Computed density, volume per atom and formation energy, crystals of space group R3m that contain nitrogen

Calculated values of density, volume per atom and formation energy follow for 8 crystals of space group R3m that contain nitrogen. Method: HSE06. Program: the unnamed code. Unlike the other columns, mean atomic mass follows from the formula alone.

```
crystal      density (g/cm³)  volume per atom (Å³)  mean atomic mass (u)  formation energy (eV/atom)
Ga5As2PN2               5.29                 17.50                  55.7                       -0.18
B5As2PN2                4.35                 10.03                  26.3                       -0.04
Ga4SbAs4N               5.49                 21.59                  71.4                       -0.18
ZrTaCN                 10.75                 11.51                  74.5                       -1.22
Cu4Se3C4SN4             3.28                 19.83                  39.2                        0.18
TaNbCN                 11.45                 10.87                  75.0                       -0.92
In5As2PN2               5.84                 22.26                  78.3                        0.05
Al5As2PN2               3.37                 16.94                  34.4                       -0.57
```

On the whole, the mean atomic mass is higher where the density is higher. One exception: B5As2PN2 has a higher density than Cu4Se3C4SN4, 4.35 g/cm³ against 3.28 g/cm³, but a lower mean atomic mass, 26.3 u against 39.2 u. Why is Cu4Se3C4SN4 less dense than B5As2PN2 when its atoms are heavier? They take up more room, at 19.83 Å³ per atom against 10.03 Å³. Density is mean atomic mass over volume per atom, and here the volume wins. Taking the 3 crystals that contain carbon, the density averages 8.49 g/cm³, against 4.87 g/cm³ for the remainder. There is no steady trend in the density across B5As2PN2 4.35 g/cm³, Al5As2PN2 3.37 g/cm³, Ga5As2PN2 5.29 g/cm³, In5As2PN2 5.84 g/cm³, a series in which one element descends one group.